## Electron affinity, ionisation energy and surface energy relative to the bulk and H2 of films that contain silicon

I calculated the electron affinity, ionisation energy and surface energy relative to the bulk and H2 of 14 films that contain silicon with PBE, using GPAW, and the values are collected in the table below.

```
crystal,crystal structure,film,electron affinity (eV),ionisation energy (eV),surface energy against bulk and H2 (J/m²)
SiGe2Sn(100),C2/m,"6.8 Å, H-capped",4.237,4.4,0.25
Si3Ge(010),Cc,"10.1 Å, H-capped",3.945,4.2,0.12
SiGe4(100),C2/m,"11.6 Å, H-capped",3.769,4.6,0.42
Si2Sn(010),Imm2,"6.2 Å, H-capped",3.746,4.8,0.29
Si3GeSn2(010),Cm,"8.2 Å, H-capped",3.630,4.6,0.16
Si2Ge(100),C2/m,"11.8 Å, H-capped",3.587,4.6,0.24
Si3Ge2Sn(100),Imm2,"6.1 Å, H-capped",3.533,4.6,0.22
SiGe(11-20),P3m1,"7.9 Å, H-capped",3.404,4.6,0.21
SiGe5(100),I-4m2,"6.1 Å, H-capped",3.393,4.7,0.31
SiSn(110),zinc blende,"6.4 Å, H-capped",3.358,4.7,0.28
SiGe3(11-20),P3m1,"8.0 Å, H-capped",3.341,4.7,0.29
Si3Sn(11-20),P3m1,"8.1 Å, H-capped",3.258,4.8,0.10
Si5Ge(11-20),P3m1,"3.9 Å, H-capped",2.975,5.1,0.15
SiC(10-10),P6_3mc,"10.7 Å, H-capped",2.424,5.0,-0.08
```

As far as I can see, electron affinity tends to drop as ionisation energy rises in this set. One case that goes against this is Si2Sn(010) and SiGe(11-20): Si2Sn(010) has the higher ionisation energy of the two (4.8 eV against 4.6 eV), yet its electron affinity of 3.746 eV is larger than the 3.404 eV of SiGe(11-20). The 10 crystals that contain germanium have a mean electron affinity of 3.581 eV. For the others it is 3.196 eV.